The table lists 11 films that contain oxygen with their ionisation energy, band gap and electron affinity. Every value comes from my PBE+rVV10L calculations in VASP. Before these calculations I had relaxed the crystal structures with PBE.

| crystal | crystal structure | film | ionisation energy (eV) | band gap (eV) | electron affinity (eV) |
|---|---|---|---|---|---|
| SnO2(100) | Pbcn | 9.6 Å | 7.9 | 1.0 | 6.942 |
| ZrSiO4(001) | I4_1/a | 13.3 Å | 7.4 | 4.0 | 3.439 |
| TiO2(010) | Pnma | 9.4 Å | 7.3 | 2.9 | 4.466 |
| Ge2N2O(110) | Imm2 | 11.8 Å | 6.8 | 1.7 | 5.175 |
| TaNbO5(100) | Pmn2_1 | 3.9 Å | 6.8 | 2.7 | 4.049 |
| In2O3(0001) | R-3c | 7.4 Å | 6.6 | 1.5 | 5.139 |
| HfO2(100) | P4_2/nmc | 7.2 Å | 5.9 | 3.7 | 2.216 |
| Ta2O5(010) | Cmmm | 6.6 Å | 5.6 | 1.9 | 3.713 |
| CaLaAlO4(100) | I4mm | 9.3 Å | 4.5 | 2.7 | 1.826 |
| BaSrO2(110) | P4/mmm | 8.2 Å | 3.1 | 1.7 | 1.368 |
| NaLaO2(110) | I4_1/amd | 5.1 Å | 3.1 | 1.1 | 2.026 |

I see a general trend: a higher ionisation energy usually comes with a larger electron affinity. One case that goes against this is ZrSiO4(001) and In2O3(0001): ZrSiO4(001) has the higher ionisation energy of the two (7.4 eV against 6.6 eV), yet its electron affinity of 3.439 eV is smaller than the 5.139 eV of In2O3(0001).